# Table of net spin moment per atom, degree of spin polarisation near the Fermi level and density of states near the Fermi level for crystals of four elements

The table covers 10 crystals of four elements. Their net spin moment per atom, degree of spin polarisation near the Fermi level and density of states near the Fermi level were obtained from calculations with WC in SIESTA 5.4.2. Geometries were taken from a prior relaxation with PBE. The mean atomic mass is not a result of the calculations. It follows from the formula.

| crystal | structure | net moment per atom (μB) | mean atomic mass (u) | degree of spin polarisation (%) | DOS within 0.2 eV of the Fermi level (states/eV per atom) |
|---|---|---|---|---|---|
| Mn6GaPbC2 | P4/mmm | 0.95 | 63.06 | 25.81 | 0.86 |
| Mn6GaInC2 | P4/mmm | 1.02 | 53.82 | 31.40 | 0.84 |
| ZrHfCo6B | P4mm | 0.29 | 70.46 | 57.76 | 0.77 |
| BaCoSO | Cmcm | 0.75 | 61.08 | 83.40 | 0.56 |
| CdCuC2O6 | R-3 | 0.10 | 29.60 | 99.21 | 0.47 |
| MnNiTeSe | P3m1 | 0.80 | 80.05 | 38.48 | 0.46 |
| Mn2GaAg4Pb | R-3m | 1.06 | 102.28 | 23.53 | 0.35 |
| Mn2GaAg4Si | R-3m | 1.03 | 79.90 | 15.21 | 0.32 |
| ZrHfCrN3 | I4mm | 0.45 | 60.62 | 4.42 | 0.31 |
| Zn2CdNiO4 | Amm2 | 0.26 | 45.73 | 94.08 | 0.30 |

Across the table, the net spin moment per atom largely falls as the degree of spin polarisation near the Fermi level rises. Compare Mn6GaInC2 and ZrHfCrN3: degree of spin polarisation near the Fermi level 31.40 % and 4.42 %, net spin moment per atom 1.02 μB and 0.45 μB. Despite the higher degree of spin polarisation near the Fermi level, Mn6GaInC2 has the larger net spin moment per atom. CdCuC2O6 has the highest degree of spin polarisation near the Fermi level in the table (99.21 %), and ZrHfCrN3 has the lowest degree of spin polarisation near the Fermi level (4.42 %). Averaged over the 3 crystals that contain oxygen, the degree of spin polarisation near the Fermi level is 92.23 %, against 28.09 % for the rest. Not all of these crystals are necessarily accessible in practice. Some have so far only been computed.